**Table of refractive index, maximum zone-centre phonon frequency without LO shift and minimum direct gap for crystals of space group R-3**

Here we look at 11 crystals of space group R-3. The table shows their refractive index, maximum zone-centre phonon frequency without LO shift and minimum direct gap. We calculated these values with PBE, using VASP.

```json
[
  {"crystal": "La2TiPbO6", "long-wavelength refractive index": 2.483, "max. phonon at Γ, no LO shift (cm⁻¹)": 618.4, "minimum direct gap (eV)": 2.230},
  {"crystal": "Li2TaNbO6", "long-wavelength refractive index": 2.424, "max. phonon at Γ, no LO shift (cm⁻¹)": 867.5, "minimum direct gap (eV)": 2.947},
  {"crystal": "La2TiZnO6", "long-wavelength refractive index": 2.365, "max. phonon at Γ, no LO shift (cm⁻¹)": 681.6, "minimum direct gap (eV)": 3.079},
  {"crystal": "CaLa2TiO6", "long-wavelength refractive index": 2.256, "max. phonon at Γ, no LO shift (cm⁻¹)": 654.5, "minimum direct gap (eV)": 3.269},
  {"crystal": "La2ScAlO6", "long-wavelength refractive index": 2.216, "max. phonon at Γ, no LO shift (cm⁻¹)": 693.2, "minimum direct gap (eV)": 4.328},
  {"crystal": "MgTiO3", "long-wavelength refractive index": 2.168, "max. phonon at Γ, no LO shift (cm⁻¹)": 689.1, "minimum direct gap (eV)": 3.578},
  {"crystal": "Sc3GaO6", "long-wavelength refractive index": 2.124, "max. phonon at Γ, no LO shift (cm⁻¹)": 624.4, "minimum direct gap (eV)": 4.363},
  {"crystal": "Li8PbO6", "long-wavelength refractive index": 1.931, "max. phonon at Γ, no LO shift (cm⁻¹)": 591.2, "minimum direct gap (eV)": 2.458},
  {"crystal": "LaScB2O6", "long-wavelength refractive index": 1.920, "max. phonon at Γ, no LO shift (cm⁻¹)": 1195.2, "minimum direct gap (eV)": 4.638},
  {"crystal": "Li6WO6", "long-wavelength refractive index": 1.913, "max. phonon at Γ, no LO shift (cm⁻¹)": 775.8, "minimum direct gap (eV)": 3.358},
  {"crystal": "LiAsF6", "long-wavelength refractive index": 1.415, "max. phonon at Γ, no LO shift (cm⁻¹)": 642.3, "minimum direct gap (eV)": 5.016}
]
```

There is a tendency in the table. Crystals with a higher refractive index generally show a smaller minimum direct gap. It holds for most crystals, but not necessarily for all. Here is one exception. The refractive index of CaLa2TiO6 is 2.256, and that of Li8PbO6 is 1.931. So CaLa2TiO6 has the higher refractive index. But the minimum direct gap of CaLa2TiO6 is larger: 3.269 eV, compared with 2.458 eV for Li8PbO6. Li8PbO6 and LaScB2O6 make an instructive pair. The refractive index is 1.931 for Li8PbO6 and 1.920 for LaScB2O6. The minimum direct gap, however, is 2.458 eV for Li8PbO6 and 4.638 eV for LaScB2O6.